# Crystals of space group I-42d: elastic constant C12 and maximum zone-centre phonon frequency without LO shift

Below are the elastic constant C12 and maximum zone-centre phonon frequency without LO shift of 8 crystals of space group I-42d. None of these numbers are measured. They come from PET-MAD-S 1.6 calculations done in UPET.

| crystal | C12 (GPa) | max. phonon at Γ, no LO shift (cm⁻¹) |
|---|---|---|
| CuSbN2 | 114 | 639 |
| Hf2GeN4 | 148 | 813 |
| ZnSnSb2 | 33 | 204 |
| CuAsN2 | 135 | 746 |
| SiSnP2 | 56 | 484 |
| CuBiN2 | 113 | 494 |
| GeSnP2 | 51 | 352 |
| In2AsP | 49 | 314 |

Every crystal has the same position in the table whether it is sorted by elastic constant C12 or by maximum zone-centre phonon frequency without LO shift. Going down the group in the series CuAsN2 746 cm⁻¹, CuSbN2 639 cm⁻¹, CuBiN2 494 cm⁻¹, the maximum zone-centre phonon frequency without LO shift falls at every step.

Averaged over the 4 entries that contain nitrogen, the maximum zone-centre phonon frequency without LO shift is 673 cm⁻¹, compared with 338 cm⁻¹ for the remaining ones. Looking at the maximum zone-centre phonon frequency without LO shift, the range runs from 204 cm⁻¹ for ZnSnSb2 up to 813 cm⁻¹ for Hf2GeN4.